The table below lists the elastic constant C12, volume per atom, Debye temperature and elastic constant C11 of 9 crystals of space group Im-3m, all of which were calculated with SevenNet-0 in SevenNet 0.13.0.

| crystal | C12 (GPa) | volume per atom (Å³) | elastic Debye temperature (K) | C11 (GPa) |
|---|---|---|---|---|
| In4Pt | 63.0 | 25.74 | 113.0 | 79.3 |
| V3Sb7 | 57.9 | 22.44 | 193.5 | 96.1 |
| Hf3NbAl12 | 100.0 | 16.78 | 251.8 | 127.2 |
| W3Sb7 | 105.2 | 22.37 | 204.4 | 153.9 |
| Al7Pt3 | 97.5 | 17.11 | 214.1 | 165.0 |
| Ta7In | 173.7 | 18.56 | 132.3 | 202.2 |
| Ba4Sn3PbO12 | 70.7 | 15.14 | 433.0 | 229.9 |
| Ba4HfSn3O12 | 85.4 | 14.72 | 464.3 | 256.7 |
| AgMo7 | 197.3 | 16.00 | 238.1 | 263.7 |

As a rule, though not without exceptions, the crystals with a higher Debye temperature are those with a smaller volume per atom. Not all crystals follow the trend, as V3Sb7 and Ta7In show. The Debye temperature is higher for V3Sb7 (193.5 K versus 132.3 K), but the volume per atom of V3Sb7, 22.44 Å³, is larger than that of Ta7In, 18.56 Å³. At the upper end of the volume per atom values stands In4Pt with 25.74 Å³, and at the lower end stands Ba4HfSn3O12 with 14.72 Å³.